Calculated change in volume per atom, substitution energy and distance to the site's neighbours of tellurium-doped crystals

The table below lists the change in volume per atom, substitution energy and distance to the site's neighbours of 16 tellurium-doped crystals, all calculated with PET-MAD-S 1.6 in UPET 0.3.1.

```
crystal     crystal structure                                                                defect  change in volume (%)  substitution energy (eV)  mean distance to neighbours (Å)
Al3SbAsP                   Cm                                            Te-doped, cell of 36 atoms                   0.1                      -0.6                            2.722
CaCuSb               P6_3/mmc                                            Te-doped, cell of 24 atoms                   0.2                      -0.4                            2.616
GaIn2Sb2As               P3m1                                            Te-doped, cell of 36 atoms                   0.4                      -0.3                            2.847
AlGaSbAs                  R3m                                            Te-doped, cell of 28 atoms                   0.5                      -0.2                            2.711
RbGaSbH                  P3m1                                            Te-doped, cell of 36 atoms                   0.6                      -0.5                            2.800
In2SbAs                   R3m                                            Te-doped, cell of 28 atoms                   0.6                      -0.6                            2.901
MoP                   WC type  Te-doped, −0.8% biaxial strain in the (0001) plane, cell of 36 atoms                   1.2                       3.3                            2.596
LiInSe2              I4_1/amd                                            Te-doped, cell of 32 atoms                   1.8                       0.8                            2.921
Al3As2P                  Imm2                                            Te-doped, cell of 30 atoms                   1.8                       0.3                            2.679
K3BaSe2Cl              P4/mmm                                            Te-doped, cell of 28 atoms                   2.1                       2.5                            3.339
BaZn2As2               I4/mmm                                            Te-doped, cell of 25 atoms                   2.2                       0.0                            2.810
Ga4SbAs3                  R3m                                            Te-doped, cell of 32 atoms                   2.3                       0.4                            2.712
Zn2Si2As3P                 C2                                            Te-doped, cell of 32 atoms                   2.6                       0.9                            2.618
ZnS                       R3m                                            Te-doped, cell of 30 atoms                   2.7                       1.3                            2.562
AlIn2P3                  P3m1                                            Te-doped, cell of 24 atoms                   2.9                       0.4                            2.816
MgCuAs                 P4/nmm                                            Te-doped, cell of 24 atoms                   3.5                       0.5                            2.889
```

There is a general tendency for the change in volume per atom to be larger in crystals whose substitution energy is higher, even if not every pair follows it. One exception is Te-doped MoP compared with Te-doped AlIn2P3. Its substitution energy of 3.3 eV exceeds the 0.4 eV of Te-doped AlIn2P3, while its change in volume per atom of 1.2 % is smaller than the 2.9 % of Te-doped AlIn2P3. We find another departure from the pattern in Te-doped K3BaSe2Cl and Te-doped MgCuAs. With 2.5 eV, the substitution energy of Te-doped K3BaSe2Cl is higher than the 0.5 eV of Te-doped MgCuAs, and yet the change in volume per atom of Te-doped K3BaSe2Cl, 2.1 %, is smaller than that of Te-doped MgCuAs, 3.5 %. Among the crystals, 7 contain antimony. Their mean substitution energy is -0.3 eV, against 1.1 eV for the others.

Each defect is neutral, and its energy is calculated for atoms exchanged with the pure elements.